Computed density, formation energy and volume per atom across a set of crystals that contain tungsten

All values of density, formation energy and volume per atom in this table come from PBE+D3(BJ) calculations performed with the unnamed code on 14 crystals that contain tungsten.

```
crystal     structure  density (g/cm³)  formation energy (eV/atom)  volume per atom (Å³)
Nb2W2Se7S        P3m1            7.811                       −0.73                 20.17
TaWS4            Pmma            7.529                       −1.06                 18.12
WTe2           Pmn2_1            9.813                       −0.08                 24.76
WSe3        ReO3 type            5.929                        0.30                 29.46
TaWTe2S2         P3m1            8.897                       −0.58                 21.28
VWMo2S8            Cm            5.550                       −0.99                 17.03
W4MoSn3S16      P-6m2            6.142                       −0.55                 19.15
TaWSe4           C2/m            9.178                       −0.67                 20.52
W4Te3S5            Cm            8.814                       −0.60                 20.07
NbW3Te4S4          Pm            8.211                       −0.50                 21.62
ReW3Se8         P-6m2            9.612                       −0.44                 19.72
WSe3           P4/nmm            5.314                        0.28                 32.87
TaNbWSe6           Cm            8.357                       −0.75                 20.57
VW3Te4S4           Pm            8.117                       −0.48                 21.16
```

In most cases, a higher formation energy goes together with a larger volume per atom. An exception is W4MoSn3S16: its formation energy (−0.55 eV/atom) is higher than that of TaNbWSe6 (−0.75 eV/atom), yet its volume per atom, 19.15 Å³, is smaller than that of TaNbWSe6 (20.57 Å³). At the upper end of the range of volume per atom lies WSe3 (P4/nmm) with 32.87 Å³, and at the lower end VWMo2S8 with 17.03 Å³. Averaged over the 8 entries that contain sulfur, the volume per atom is 19.82 Å³, whereas the remaining crystals average 24.65 Å³. Some of these crystals exist only on paper, and calculations of this kind cannot show whether all of them can be made.